**Computed density of states near the Fermi level and Fermi velocity across crystals of two elements**

Using VASP 6.6.1 with rev-vdW-DF2, the density of states near the Fermi level and Fermi velocity were calculated for 12 crystals of two elements, and the table below gives the values. The crystal structures had been relaxed beforehand with PBEsol.

```
crystal,DOS within 0.2 eV of the Fermi level (states/eV per atom),mean Fermi velocity (×10⁵ m/s)
ZnCu (R-3m),0.27,11.77
Al2Cu (antifluorite),0.28,11.50
CoSi2 (fluorite),0.34,7.58
LaC2 (I4/mmm),0.34,7.27
SiGe (NiAs type),0.34,11.93
TaC (zinc blende),0.36,6.96
TaW2 (Fmmm),0.44,8.04
WN (WC type),0.50,7.18
TiSe (NiAs type),0.58,2.65
CrB (Cmcm),0.67,3.37
HfCo (CsCl type),1.04,3.62
TiNb (Cmmm),1.66,3.68
```

On the whole, a higher Fermi velocity goes with a lower density of states near the Fermi level in this table. For TiNb and TiSe the tendency does not hold. With 3.68 ×10⁵ m/s, the Fermi velocity of TiNb is higher than the 2.65 ×10⁵ m/s of TiSe, yet its density of states near the Fermi level, 1.66 states/eV per atom, is higher than 0.58 states/eV per atom. Likewise, SiGe has a higher Fermi velocity than Al2Cu (11.93 ×10⁵ m/s versus 11.50 ×10⁵ m/s), while its density of states near the Fermi level is higher, with 0.34 states/eV per atom for SiGe against 0.28 states/eV per atom for Al2Cu.